# Computed distance to the site's neighbours, substitution energy and change in volume per atom of point defects in crystals that contain aluminium

The following distance to the site's neighbours, substitution energy and change in volume per atom of 9 point defects in crystals that contain aluminium were calculated with the unnamed code at the r2SCAN level.

| crystal | crystal structure | defect | mean distance to neighbours (Å) | substitution energy (eV) | change in volume (%) |
|---|---|---|---|---|---|
| AlN | wurtzite | Ge-doped, cell of 48 atoms | 2.2689 | 8.948 | 3.8 |
| AlB2 | P6/mmm | Ge-doped, cell of 24 atoms | 2.4567 | 2.740 | 3.0 |
| AlAs | zinc blende | Li-doped, cell of 32 atoms | 2.5189 | 2.295 | 0.4 |
| AlNi | CsCl type | Mg-doped, cell of 32 atoms | 2.6156 | 2.121 | 2.5 |
| Al | I4/mmm | Pb-doped, cell of 36 atoms | 2.9657 | 1.805 | 3.0 |
| GaAlAs2 | P3m1 | Cd-doped, cell of 48 atoms | 2.5855 | 1.272 | 0.8 |
| Al2Ru | I4/mmm | Ge-doped, cell of 48 atoms | 2.8043 | 1.127 | 0.1 |
| TaNb3Al12 | P2/m | Ga-doped, cell of 32 atoms | 2.8210 | 0.098 | 0.0 |
| AlInIr6 | P4/mmm | Pd-doped, cell of 32 atoms | 2.8042 | -0.557 | 0.1 |

A larger distance to the site's neighbours generally goes with a lower substitution energy across these crystals. The tendency does not hold for Pb-doped Al and Pd-doped AlInIr6. With a larger distance to the site's neighbours (2.9657 Å against 2.8042 Å), Pb-doped Al still has a higher substitution energy (1.805 eV against -0.557 eV). The distance to the site's neighbours ranges from 2.2689 Å for Ge-doped AlN to 2.9657 Å for Pb-doped Al. The defects are neutral, and their energies are for atoms exchanged with the pure elements.